The values in the table are computed ones: the band gap and formation energy of 12 crystals of space group I4/mmm that contain fluorine, from PBE runs in Quantum ESPRESSO.

| crystal | band gap (eV) | formation energy (eV/atom) |
|---|---|---|
| NaLi2F3 | 7.361 | −2.845 |
| MgPb2F6 | 4.666 | −2.726 |
| SrPb2F6 | 4.435 | −2.749 |
| Cs2CdF4 | 4.014 | −2.522 |
| Cs2CdCl2F2 | 3.413 | −2.039 |
| ZnPb2F6 | 3.366 | −2.307 |
| CdPb2F6 | 3.329 | −2.211 |
| Cd2SnF6 | 1.606 | −2.181 |
| Li2AgF3 | 1.140 | −2.131 |
| Li4AgF5 | 0.487 | −2.434 |
| Li2CuF3 | 0.000 | −2.154 |
| Li2AuF3 | 0.000 | −1.860 |

Along the series Li2CuF3 0.000 eV, Li2AgF3 1.140 eV, Li2AuF3 0.000 eV, only one element changes, moving down a group of the periodic table, but the band gap does not change in one direction throughout. The formation energy and the band gap broadly run against each other here. Where the formation energy is higher, the band gap is mostly smaller. An example that breaks the trend is Cs2CdCl2F2, which has a higher formation energy than Li4AgF5 (−2.039 eV/atom and −2.434 eV/atom) but a band gap that is larger (3.413 eV and 0.487 eV).